**Computed maximum atomic spin moments for a set of crystals that contain vanadium**

For 14 crystals that contain vanadium, the maximum atomic spin moments are given in the following table. The values were obtained from calculations with TPSS in VASP. The structures were not relaxed in these calculations. They had already been relaxed with PBEsol. The mean atomic mass is not calculated in the same way as the other columns. It is obtained from the formula alone.

| crystal | max. spin moment of an atom (μB) | mean atomic mass (u) |
|---|---|---|
| VF2 (rutile) | 2.7 | 30 |
| Hf2VN3 (P2/m) | 1.5 | 75 |
| TiVO4 (I-4m2) | 1.0 | 27 |
| LiVSeS (Cm) | 1.5 | 42 |
| Ti3VO8 (Cmmm) | 0.9 | 27 |
| HfTiVWO8 (P2) | 1.9 | 49 |
| HfTiV2O8 (C222) | 1.0 | 38 |
| Hf2VN3 (P2_1/m) | 1.3 | 75 |
| ZrHfVN3 (Imm2) | 1.4 | 60 |
| HfTi2VO8 (Cmmm) | 0.0 | 38 |
| V3IrO8 (C2/m) | 0.8 | 39 |
| HfVS4 (Pc) | 1.2 | 60 |
| ErYV2O8 (I-4) | 2.8 | 41 |
| HfVCoSi2 (I-4m2) | 0.9 | 69 |

From these values, no clear connection between maximum atomic spin moment and mean atomic mass can be drawn. The maximum atomic spin moment ranges from 0.0 μB for HfTi2VO8 to 2.8 μB for ErYV2O8.

Calculations of this kind do not show whether all of these crystals can be made. Some of them exist only on paper.